# Band gaps for a set of crystals of space group P3

The entries in the table are the band gaps of 9 crystals of space group P3, computed with PBE in CP2K. The atomic positions and cell shapes had already been relaxed with r2SCAN before the present calculations. Unlike the other columns, the mean atomic mass needs no calculation. It is fixed by the formula alone.

```
crystal        mean atomic mass (u)  band gap (eV)
ZrSi3O8                        25.3          5.097
Si2GeSnSe8                     73.3          0.000
Si2GeSnTe8                    105.7          0.000
Si2GeSnO8                      31.3          3.592
Si3GeO8                        23.7          4.750
Cd6Te4SeS                     108.0          0.398
Ba2SrSi6N2O12                  32.6          4.749
Si2GeSnS8                      42.0          0.831
ZrSi2GeO8                      29.0          4.620
```

As a rule, though not always, a crystal with a higher mean atomic mass has a smaller band gap. Cd6Te4SeS and Si2GeSnSe8 go against this trend. Cd6Te4SeS has the higher mean atomic mass of the two (108.0 u against 73.3 u), yet its band gap, 0.398 eV, is larger than that of Si2GeSnSe8, 0.000 eV. The 5 crystals that contain oxygen have a mean band gap of 4.562 eV, compared with 0.307 eV for the rest.